**Point defects in crystals that contain iodine compared by substitution energy, change in volume per atom and gap between filled and empty levels**

Below are 6 point defects in crystals that contain iodine with their substitution energy, change in volume per atom and gap between filled and empty levels. The values come from r2SCAN+D3(BJ) calculations in VASP.

```
crystal  crystal structure                      defect  substitution energy (eV)  change in volume (%)  gap between filled and empty levels (eV)
BiSeI                 Pnma   S-doped, cell of 24 atoms                       1.9                −1.446                                     0.405
BiI                   C2/m  Cl-doped, cell of 24 atoms                      −0.4                −1.318                                     1.032
SbSI                  Pnma  Ge-doped, cell of 24 atoms                       0.9                −0.332                                     0.331
SbI3                   R-3  Pb-doped, cell of 32 atoms                      −0.2                 0.013                                     0.000
BiSI                  Pnma  Hf-doped, cell of 24 atoms                      −1.5                 1.475                                     0.000
HfIN                  R-3m   Y-doped, cell of 24 atoms                       0.5                 2.088                                     0.000
```

For the 3 crystals that contain bismuth, the mean gap between filled and empty levels is 0.479 eV. The remaining crystals give 0.110 eV. The gap between filled and empty levels tends to fall as the change in volume per atom rises. Compare Cl-doped BiI with S-doped BiSeI: the change in volume per atom is −1.318 % and −1.446 % respectively, so Cl-doped BiI has the larger change in volume per atom, yet its gap between filled and empty levels is larger (1.032 eV against 0.405 eV). The defects carry no charge, and the atoms added or removed are exchanged with the pure elements.